The elastic constant C12 and Young's modulus of 9 crystals that contain indium follow. They were calculated with MACE 0.3.16, using MACE-MPA-0+D3(BJ).

```
crystal              C12 (GPa)  Young's modulus (GPa)
InAgPt3O8 (R3m)            122                   84.0
Al4GaInN6 (P3m1)           121                  223.9
InAlN2 (P3m1)              110                  197.2
InAs (zinc blende)          51                   54.4
In2Tl2CdAs4Se (R3m)         44                   38.0
InSb (wurtzite)             39                   46.7
NaLiIn2Se4 (I-4)            27                   27.5
InSe (R3m)                  25                   36.6
Na2InAgO2 (I4mm)            12                   23.6
```

As a rule, the elastic constant C12 is higher where the Young's modulus is higher. The rule is not strict. An exception: Al4GaInN6 has a higher Young's modulus than InAgPt3O8 (223.9 GPa against 84.0 GPa). Its elastic constant C12 is lower all the same (121 GPa against 122 GPa).

Some of these crystals exist only as calculations. Whether all of them can be made is not shown here.